Transverse speed of sound, elastic constant C13, Young's modulus and Poisson's ratio for crystals of space group R3m

For 6 crystals of space group R3m, the transverse speed of sound, elastic constant C13, Young's modulus and Poisson's ratio were calculated in UPET 0.3.1 with PET-OMAD-S. The results are tabulated here.

\begin{tabular}{lrrrr}
\hline
crystal & transverse speed of sound (km/s) & C13 (GPa) & Young's modulus (GPa) & Poisson's ratio \\
\hline
Zn4HgTe5 & 1.756 & 28.9 & 50.71 & 0.3176 \\
Cd2Pb3Te2S3 & 1.621 & 44.3 & 53.82 & 0.3391 \\
AgSbSeS & 1.787 & 56.1 & 57.29 & 0.3619 \\
Al2Ga5As4P3 & 3.016 & 35.7 & 100.29 & 0.2642 \\
BaTiO3 & 2.977 & 36.9 & 139.33 & 0.2971 \\
Mg4SiSn3N8 & 3.672 & 63.0 & 162.10 & 0.2892 \\
\hline
\end{tabular}

A higher transverse speed of sound mostly goes with a higher Young's modulus in this table. Zn4HgTe5 runs against this: its transverse speed of sound is higher than that of Cd2Pb3Te2S3 (1.756 km/s against 1.621 km/s), yet its Young's modulus is lower (50.71 GPa against 53.82 GPa). Range of the Young's modulus: from 50.71 GPa for Zn4HgTe5 to 162.10 GPa for Mg4SiSn3N8.